**Elastic constant C33 and elastic constant C12 of crystals of four elements**

I calculated elastic constant C33 and elastic constant C12 for 13 crystals of four elements with MACE-MPA-0, using MACE 0.3.16. The results are collected in the table below. The mean atomic mass is not a result of the calculations. It follows directly from the formula.

```
crystal,mean atomic mass (u),C33 (GPa),C12 (GPa)
LaMg2SbO6 (R-3),40.5,225.26,98
LiLaAu4Ge4 (P4mm),122.4,92.20,47
CaNiCuP2 (I-4m2),44.9,131.40,32
Ti2TaNbRu4 (P4/mmm),96.7,277.71,129
Ga2InBiO6 (P-3m1),55.9,225.40,126
AlGa3SbN3 (P3m1),50.0,123.18,77
MgZn2Cd2S5 (R3m),54.0,105.77,41
NbFeCo3Cu3 (P-4m2),64.5,228.66,159
MgZnSi2O6 (R3),24.2,288.07,142
HfTiPb2O6 (R3m),73.7,197.50,178
HgSnTeS (R3m),119.7,65.68,53
CaTiSO2 (P4/mmm),30.4,179.37,115
AlFeBi2O6 (P4/mmm),59.7,231.05,57
```

Of all the crystals, HfTiPb2O6 has the highest elastic constant C12, at 178 GPa, and CaNiCuP2 has the lowest, at 32 GPa. As a rule, the elastic constant C33 is higher where the elastic constant C12 is higher, though not in every case. An exception is HfTiPb2O6: its elastic constant C12 (178 GPa) is higher than that of AlFeBi2O6 (57 GPa), yet its elastic constant C33 (197.50 GPa) is lower than that of AlFeBi2O6 (231.05 GPa). For the 3 crystals that contain titanium, the elastic constant C12 averages 141 GPa. For all other crystals in the table it averages 83 GPa.

I note that calculations like these cannot tell which of the crystals can be made. Some of them exist only on paper.